The table below contains 11 copper-doped crystals, together with their distance to the site's neighbours, density of states near the Fermi level and change in volume per atom as calculated in VASP 6.6.1 with PBEsol.

```
crystal   crystal structure                      defect  mean distance to neighbours (Å)  DOS within 0.4 eV of the Fermi level (states/eV per atom)  change in volume (%)
CoPtSi4              P4/mmm  Cu-doped, cell of 24 atoms                            2.421                                                        0.2                  1.94
CsCo2As2             I4/mmm  Cu-doped, cell of 25 atoms                            2.366                                                        0.6                  1.51
Al3CoNi2              P-3m1  Cu-doped, cell of 36 atoms                            2.517                                                        0.5                  0.72
Al4CoNi3               R-3m  Cu-doped, cell of 32 atoms                            2.512                                                        0.5                  0.71
CoNi2                I4/mmm  Cu-doped, cell of 27 atoms                            2.463                                                        1.2                  0.34
LaRu2P2              I4/mmm  Cu-doped, cell of 25 atoms                            2.372                                                        0.6                  0.32
PtSb2                  Pa-3  Cu-doped, cell of 24 atoms                            2.650                                                        0.3                 -0.23
AuPd                   R-3m  Cu-doped, cell of 32 atoms                            2.762                                                        0.8                 -1.00
AuSb2                  Pa-3  Cu-doped, cell of 24 atoms                            2.652                                                        0.4                 -1.65
Sb                     R-3m  Cu-doped, cell of 32 atoms                            2.824                                                        0.4                 -2.64
TaBe2           cubic Laves  Cu-doped, cell of 24 atoms                            2.699                                                        0.5                 -2.77
```

Of all crystals listed, Cu-doped CoNi2 has the highest density of states near the Fermi level (1.2 states/eV per atom), while Cu-doped CoPtSi4 has the lowest (0.2 states/eV per atom). The density of states near the Fermi level and the distance to the site's neighbours show no clear relation in this table. Among the crystals listed, 3 contain nickel. Their mean density of states near the Fermi level is 0.7 states/eV per atom, compared with 0.5 states/eV per atom for the rest.